## The work function and density of states near the Fermi level of films with (11-20) faces

The table below holds 8 films with (11-20) faces. Its columns give the work function and density of states near the Fermi level. The values come from calculations with r2SCAN in GPAW. The crystal structures were relaxed beforehand with PBEsol.

```
crystal              crystal structure                     film  work function (eV)  DOS within 0.2 eV of the Fermi level (states/eV per atom)
ZnAl4Pd(11-20)                    R-3m                    8.3 Å                 4.5                                                       0.41
AlAg(11-20)                       R-3m                    8.7 Å                 4.4                                                       0.39
In2NiCu2Au(11-20)                 P3m1                    4.4 Å                 4.4                                                       0.43
AlCu(11-20)                    WC type                   12.4 Å                 4.2                                                       0.28
Li2Pt(11-20)                    P6/mmm                   10.4 Å                 3.5                                                       0.23
ZrVWC2(11-20)                      R3m                    4.6 Å                 3.4                                                       0.48
BaGa4Sn(11-20)                    P3m1                    9.5 Å                 3.4                                                       0.39
Sr5Si5Ge3Pb2(11-20)                  –  11 Å, Pb at the surface                 3.3                                                       0.40
```

The density of states near the Fermi level is highest for ZrVWC2(11-20) (0.48 states/eV per atom). It is lowest for Li2Pt(11-20) (0.23 states/eV per atom). Compare the work function with the density of states near the Fermi level. No clear pattern connects the two in this table.